**Films with (11-20) faces compared by band gap and ionisation energy**

This table covers 11 films with (11-20) faces. For each, it gives the band gap and ionisation energy, calculated with PBEsol in GPAW.

```
crystal            crystal structure    film  band gap (eV)  ionisation energy (eV)
SrClF(11-20)                P6_3/mmc   6.2 Å           4.79                    6.19
BeCdSeS(11-20)                   R3m   5.8 Å           2.23                    6.03
CdHg2Se3(11-20)                 P3m1   4.3 Å           1.36                    5.45
NaYSO(11-20)                    P3m1   6.4 Å           2.59                    4.70
Na2Li2TeSe(11-20)                R3m   7.1 Å           2.22                    4.63
NaSbTeSe(11-20)                  R3m  10.6 Å           0.81                    4.63
Al2TeC(11-20)                    R3m   9.0 Å           0.43                    4.46
YHSe(11-20)                    P-6m2   5.7 Å           1.15                    4.34
CsLuS2(11-20)               P6_3/mmc   7.9 Å           2.47                    4.21
SrCd2Sb2(11-20)                P-3m1   9.4 Å           0.69                    3.98
K4ZnAs2(11-20)                  R-3m  14.2 Å           0.42                    2.90
```

In most cases, a larger band gap goes with a higher ionisation energy. CsLuS2(11-20) and NaSbTeSe(11-20) go against this trend. The band gap of CsLuS2(11-20) is larger (2.47 eV against 0.81 eV). Yet its ionisation energy is lower: 4.21 eV against 4.63 eV. Likewise, NaYSO(11-20) has a larger band gap than BeCdSeS(11-20) (2.59 eV vs. 2.23 eV) but a lower ionisation energy (4.70 eV vs. 6.03 eV). For ionisation energy, SrClF(11-20) stands at the top with 6.19 eV. K4ZnAs2(11-20) stands at the bottom with 2.90 eV. The band gap of BeCdSeS(11-20) (2.23 eV) is close to that of Na2Li2TeSe(11-20) (2.22 eV). The ionisation energy, however, is 6.03 eV for BeCdSeS(11-20) and 4.63 eV for Na2Li2TeSe(11-20).